### Computed values: formation energy, band gap and mean nearest-neighbour distance of crystals that contain selenium

Below you will find 7 crystals that contain selenium. Their formation energy, band gap and mean nearest-neighbour distance were calculated with r2SCAN, and VASP was the program used.

| crystal | formation energy (eV/atom) | band gap (eV) | mean nearest-neighbour distance (Å) |
|---|---|---|---|
| Ba2SrSeO6 (Fm-3m) | −2.36 | 3.32 | 2.1033 |
| Mg2SeS (Fmmm) | −1.56 | 2.74 | 2.6269 |
| MgZnCd2Se4 (P1) | −0.94 | 1.56 | 2.5336 |
| Ge4Sn3Te6Se (Cm) | −0.14 | 0.45 | 2.8411 |
| InAuSe2 (I4/mcm) | −0.07 | 0.00 | 2.7604 |
| Zn4PbSe2S3 (I4mm) | −0.56 | 0.00 | 2.4620 |
| Zn3Te2Se (C2/m) | −0.31 | 0.00 | 2.6713 |

A quick scan shows that the formation energy ranges from −2.36 eV/atom for Ba2SrSeO6 up to −0.07 eV/atom for InAuSe2. One trend stands out: when the mean nearest-neighbour distance is larger, the formation energy is in most cases higher too. Looking closely, Mg2SeS and Zn4PbSe2S3 do not fit the pattern. The mean nearest-neighbour distance is 2.6269 Å for Mg2SeS and 2.4620 Å for Zn4PbSe2S3, while the formation energy is −1.56 eV/atom for Mg2SeS and −0.56 eV/atom for Zn4PbSe2S3, so the formation energy of Mg2SeS is lower.

These results do not tell us which of the crystals can be made. Some of them have only ever existed on paper.